For each of 9 crystals of three elements, the table lists the minimum direct gap, onset of strong absorption and reflectance at 589 nm. These are computed values, obtained with mBJ as implemented in VASP. All structures come from a preceding relaxation carried out with HSE06.

```
crystal	minimum direct gap (eV)	onset of absorption above 10 per μm (eV)	reflectance at 589 nm (%)
B2AsP (P-4m2)	1.58	4.1	25.27
LaYO3 (cubic perovskite)	1.89	2.2	21.70
LaInO3 (cubic perovskite)	1.81	2.8	15.30
LaAlO3 (cubic perovskite)	4.24	4.4	12.35
ZnSiN2 (Pna2_1)	4.78	5.9	12.01
Mg3BN3 (P4/mmm)	1.46	4.4	11.96
SrSnO3 (I4/mcm)	3.51	5.2	8.77
Mg5HgO6 (P-6m2)	0.90	6.2	5.64
MgSiO3 (R-3)	8.31	9.0	5.54
```

On the whole, a higher onset of strong absorption goes together with a lower reflectance at 589 nm in this table. Compare B2AsP with LaYO3. The onset of strong absorption of B2AsP is higher (4.1 eV against 2.2 eV), while its reflectance at 589 nm is higher (25.27 % against 21.70 %), contrary to the tendency.

The mean reflectance at 589 nm is 7.71 % for the 3 crystals that contain magnesium and 15.90 % for all others. No crystal in the table exceeds the reflectance at 589 nm of B2AsP, which is 25.27 %, and none falls below that of MgSiO3, which is 5.54 %.